# Crystals that contain oxygen: mean nearest-neighbour distance, Poisson's ratio and bulk modulus

The table lists the mean nearest-neighbour distance, Poisson's ratio and bulk modulus of 17 crystals that contain oxygen. All values were calculated with SevenNet-l3i5 in SevenNet 0.13.0.

| crystal | structure | mean nearest-neighbour distance (Å) | Poisson's ratio | bulk modulus (GPa) |
|---|---|---|---|---|
| TiBiO3 | cubic perovskite | 2.138 | 0.3553 | 165.27 |
| Mg3Cu2O5 | I4/mmm | 2.114 | 0.3154 | 162.80 |
| La2MgGeO6 | P4/mmm | 2.057 | 0.2642 | 162.59 |
| SrNb2PbO6 | P4/mmm | 2.207 | 0.3253 | 161.50 |
| Al2Ga2GeO8 | Cm | 1.844 | 0.2825 | 157.53 |
| AlGa3Cu4O8 | C2/m | 1.900 | 0.3349 | 157.32 |
| Lu2Si2O7 | C2/m | 1.745 | 0.3087 | 151.84 |
| Mg4VO5 | I4/m | 2.117 | 0.2432 | 136.91 |
| MgPtO2 | R-3m | 1.950 | 0.3438 | 136.43 |
| Lu2O3 | P-4m2 | 2.216 | 0.3467 | 127.25 |
| Sr2AlBiO6 | P4/mmm | 2.124 | 0.2244 | 124.75 |
| LaYNb2O8 | C2 | 1.988 | 0.3383 | 110.48 |
| MgZnCd4O6 | Cm | 2.075 | 0.3853 | 103.32 |
| MgCd2Cu2HgO6 | Cm | 2.068 | 0.4122 | 94.07 |
| Li4Al3GaO8 | P1 | 1.840 | 0.2537 | 89.17 |
| La2SnPbO6 | R-3 | 2.205 | 0.3134 | 88.95 |
| Ba2Sb2O5 | P2_1/c | 2.144 | 0.2205 | 31.58 |

Across these crystals, the Poisson's ratio and the bulk modulus varied without any clear relation to each other. Of all entries, MgCd2Cu2HgO6 had the highest Poisson's ratio, at 0.4122, and Ba2Sb2O5 the lowest, at 0.2205.